A comparison of bulk modulus, minimum optical phonon frequency and volume per atom among crystals that contain tungsten

The table below lists the bulk modulus, minimum optical phonon frequency and volume per atom of 18 crystals that contain tungsten, calculated with PET-OMat-S+D3(BJ) in UPET.

| crystal | bulk modulus (GPa) | min. optical phonon at Γ (cm⁻¹) | volume per atom (Å³) |
|---|---|---|---|
| W2TeSe3 (Imm2) | 52.8 | 20.18 | 21.25 |
| W4Te3Se5 (Pm) | 51.4 | 20.56 | 21.89 |
| W2TeS3 (Imm2) | 53.2 | 20.62 | 19.55 |
| W3MoTe4Se4 (Pmm2) | 51.6 | 22.02 | 22.48 |
| WSe2 (P6_3/mmc) | 56.5 | 22.13 | 19.99 |
| W2TeS3 (Pmc2_1) | 57.2 | 23.17 | 19.48 |
| WMoSe3S (Pmn2_1) | 56.1 | 23.89 | 19.26 |
| WMo3S8 (Pmm2) | 59.9 | 26.04 | 17.53 |
| WMo3S8 (Imm2) | 60.2 | 26.28 | 17.53 |
| WMoTe4 (P-6m2) | 51.2 | 27.47 | 24.33 |
| WMoTe4 (C2/m) | 52.3 | 27.63 | 24.32 |
| WMoTe2S2 (P-6m2) | 59.8 | 30.63 | 20.53 |
| W2Mo2Te3S5 (Cm) | 46.8 | 65.73 | 20.89 |
| TiWBi2O8 (C2) | 141.0 | 76.61 | 12.95 |
| V2WMoO10 (P-4) | 22.1 | 96.98 | 13.62 |
| TiWO5 (C2) | 130.7 | 99.92 | 11.40 |
| Li2ZrWO6 (R3) | 122.6 | 152.22 | 10.82 |
| WMo2Si6 (C222) | 223.3 | 163.29 | 13.10 |

The largest volume per atom in the table, 24.33 Å³, is found for WMoTe4 (P-6m2). At the other end, Li2ZrWO6 has the smallest volume per atom, 10.82 Å³. Where the volume per atom is larger, the bulk modulus is usually lower. The trend has exceptions. WMoTe2S2 has a larger volume per atom than V2WMoO10 (20.53 Å³ against 13.62 Å³), yet its bulk modulus, 59.8 GPa, is higher than that of V2WMoO10, 22.1 GPa.